Calculated change in volume per atom and density of states near the Fermi level of palladium-doped crystals that contain gold

Listed are 10 palladium-doped crystals that contain gold and their change in volume per atom and density of states near the Fermi level. The calculations used r2SCAN and were carried out in the unnamed code.

| crystal | crystal structure | defect | change in volume (%) | DOS within 0.4 eV of the Fermi level (states/eV per atom) |
|---|---|---|---|---|
| TiAu2 | I4/mmm | Pd-doped, cell of 27 atoms | −0.7 | 0.52 |
| AuSn | NiAs type | Pd-doped, cell of 32 atoms | −0.8 | 0.32 |
| LuInAu2 | Heusler | Pd-doped, cell of 32 atoms | −0.5 | 0.36 |
| Cu3Au | Cu3Au type | Pd-doped, cell of 32 atoms | −0.8 | 0.27 |
| Sr2AlGa3Au4 | C222 | Pd-doped, cell of 30 atoms | −0.5 | 0.43 |
| SrAuSi3 | I4mm | Pd-doped, +0.75% biaxial strain in the (001) plane, cell of 45 atoms | −0.1 | 0.25 |
| Ti3Au | Pm-3n | Pd-doped, cell of 64 atoms | −0.1 | 1.00 |
| AgAu3 | Cu3Au type | Pd-doped, cell of 32 atoms | −0.5 | 0.27 |
| TiAu | P4/nmm | Pd-doped, cell of 32 atoms | −0.4 | 0.55 |
| AgAu7 | Fm-3m | Pd-doped, cell of 32 atoms | −0.6 | 0.26 |

No clear trend links the changes in volume per atom to the densities of states near the Fermi level in these data.